Below you will find 13 crystals that contain aluminium. Their formation energy, band gap and volume per atom were calculated with PBEsol, and Quantum ESPRESSO 7.5 was the program used.

\begin{tabular}{lrrrr}
\hline
crystal & structure & formation energy (eV/atom) & band gap (eV) & volume per atom (Å³) \\
\hline
Sr2Ca2Al6O13 & Fmm2 & -3.058 & 3.58 & 15.446 \\
SrNbAl2O6 & R32 & -2.724 & 0.00 & 10.094 \\
Al7GaN8 & Pmm2 & -1.366 & 3.10 & 10.608 \\
ScAl2BN4 & Pm & -1.280 & 2.02 & 9.941 \\
Sc2Al3In2N7 & Cm & -1.006 & 2.32 & 10.435 \\
Al4Ni3Pt & P4/mmm & -0.721 & 0.00 & 12.378 \\
Al5NiCuRu3 & Pm & -0.629 & 0.00 & 12.844 \\
AlHgSbS & R3m & -0.266 & 0.00 & 27.205 \\
TaAlNi & Cmmm & -0.246 & 0.00 & 14.130 \\
AlNiCuAg & P4mm & -0.188 & 0.00 & 12.969 \\
Al9CuAgIr & P4mm & -0.150 & 0.00 & 15.075 \\
AlGa4 & P4/nbm & 0.046 & 0.00 & 18.275 \\
AlP3N4 & P-43m & 0.467 & 0.00 & 11.244 \\
\hline
\end{tabular}

Looking down the column, AlP3N4 has the highest formation energy in the table (0.467 eV/atom), while Sr2Ca2Al6O13 has the lowest (-3.058 eV/atom). One trend stands out: when the formation energy is higher, the band gap is in most cases smaller. Not every pair follows it. Compare Sc2Al3In2N7 and SrNbAl2O6: the formation energy of Sc2Al3In2N7 is -1.006 eV/atom, that of SrNbAl2O6 is -2.724 eV/atom, but for the band gap we find 2.32 eV for Sc2Al3In2N7 and 0.00 eV for SrNbAl2O6, so the band gap of Sc2Al3In2N7 is larger.

With PBEsol, calculated band gaps usually come out smaller than measured ones.